### Calculated mean nearest-neighbour distance, lattice parameter c and lattice parameter b across crystals of space group Imm2 that contain oxygen

We computed mean nearest-neighbour distance, lattice parameter c and lattice parameter b with revTPSS in VASP 6.6.1 for 7 crystals of space group Imm2 that contain oxygen, and the table gives the results.

```
crystal,mean nearest-neighbour distance (Å),c (Å),b (Å)
W2SiGeO8,1.85,6.17,6.27
Zr2SiGeO8,1.87,6.16,6.56
Hf2SiGeO8,1.87,6.08,6.54
SiGeSn2O8,1.87,6.03,6.50
LaYAl2O6,1.99,5.33,7.49
LaLuAl2O6,1.97,5.28,7.42
LaScAl2O6,1.97,5.24,7.43
```

At one end of the lattice parameter b range we find LaYAl2O6 with 7.49 Å, and at the other end W2SiGeO8 with 6.27 Å. The mean nearest-neighbour distance and the lattice parameter b tend to go up together: where the mean nearest-neighbour distance is larger, the lattice parameter b is mostly larger as well. Among the crystals that contain lanthanum, 3 in number, the mean lattice parameter b is 7.45 Å. For the other crystals it is 6.47 Å.